I calculated the band gap, formation energy, bulk modulus and Young's modulus of 12 crystals of space group Cmm2 that contain oxygen with PBEsol in the unnamed code. The results are in the table. The calculations do not establish that all of these crystals can be made. A few of them exist only on paper.

```
crystal      band gap (eV)  formation energy (eV/atom)  bulk modulus (GPa)  Young's modulus (GPa)
Hf2SiGeO8             2.74                       -2.77               229.2                 315.03
Ba3Ti2SnO9            2.49                       -2.92               142.3                 230.77
HfSiGe2O8             2.25                       -2.34               237.2                 330.80
HfSiGeSnO8            2.07                       -2.33               231.8                 305.96
Mg2TaSb3O12           1.89                       -2.08               174.8                 240.45
SiGe2SnO8             1.74                       -1.94               232.5                 328.66
SiGeSn2O8             1.46                       -1.93               217.4                 296.77
Mg2Sb3AsO12           1.05                       -1.75               177.3                 254.54
SiGe2PbO8             0.76                       -1.67               212.4                 273.39
WSiGe2O8              0.00                       -1.93               192.3                 318.66
Nb2VWO8               0.00                       -2.43               255.3                 287.08
Mg2Bi3SbO12           0.00                       -1.43               141.6                 177.53
```

Crystals with a larger band gap mostly have a lower formation energy, though not without exceptions. SiGe2SnO8 and Nb2VWO8 go against this. The band gap of SiGe2SnO8 is larger (1.74 eV against 0.00 eV), but its formation energy is higher (-1.94 eV/atom against -2.43 eV/atom). SiGe2PbO8 and WSiGe2O8 do not fit the tendency either. With 0.76 eV, the band gap of SiGe2PbO8 is larger than the 0.00 eV of WSiGe2O8, but the formation energy of SiGe2PbO8 is higher, at -1.67 eV/atom against -1.93 eV/atom. The formation energy is highest for Mg2Bi3SbO12 (-1.43 eV/atom) and lowest for Ba3Ti2SnO9 (-2.92 eV/atom). Averaged over the 3 crystals that contain antimony, the formation energy is -1.75 eV/atom, against -2.25 eV/atom for the rest.